In this section I turn to 12 crystals of three elements. Their shear modulus, basal-plane phonon-limited resistivity at 300 K and mean nearest-neighbour distance, as listed below, come from calculations with PBEsol that I carried out in the unnamed plane-wave code.

| crystal | shear modulus (GPa) | basal-plane phonon-limited resistivity at 300 K (μΩ cm) | mean nearest-neighbour distance (Å) |
|---|---|---|---|
| TaAl2Cu (P4/mmm) | 93.70 | 8 | 2.72 |
| Ti2RuMo (P4/mmm) | 82.17 | 9 | 2.66 |
| AlCuAu2 (I-4m2) | 30.48 | 10 | 2.69 |
| IrRuO4 (P-42_1m) | 102.54 | 12 | 1.94 |
| Hf2TiC3 (P-3m1) | 185.26 | 15 | 2.24 |
| VMo3N4 (P-3m1) | 238.38 | 16 | 2.12 |
| Ti2AlN (P6_3/mmc) | 126.06 | 17 | 2.25 |
| Sc2AsS (R-3m) | 64.30 | 19 | 2.63 |
| TiMo3N4 (P-3m1) | 224.13 | 21 | 2.14 |
| ZrTi2N3 (I4/mmm) | 175.10 | 22 | 2.09 |
| Ta6CN2 (P-31m) | 145.52 | 31 | 2.15 |
| NbVN2 (P3m1) | 40.55 | 76 | 1.89 |

No crystal in the table exceeds NbVN2 in basal-plane phonon-limited resistivity at 300 K (76 μΩ cm), and none falls below TaAl2Cu (8 μΩ cm). Looking down the table, I see that the crystals with a larger mean nearest-neighbour distance mostly show a lower basal-plane phonon-limited resistivity at 300 K. I note an exception in Sc2AsS and IrRuO4. Although Sc2AsS has a larger mean nearest-neighbour distance (2.63 Å) than IrRuO4 (1.94 Å), its basal-plane phonon-limited resistivity at 300 K of 19 μΩ cm is higher than the 12 μΩ cm found for IrRuO4. Likewise, Ta6CN2 has a larger mean nearest-neighbour distance than VMo3N4, at 2.15 Å against 2.12 Å, while its basal-plane phonon-limited resistivity at 300 K of 31 μΩ cm is nonetheless higher than the value of 16 μΩ cm for VMo3N4. The mean basal-plane phonon-limited resistivity at 300 K is 30 μΩ cm for the 6 crystals that contain nitrogen and 12 μΩ cm for all the others.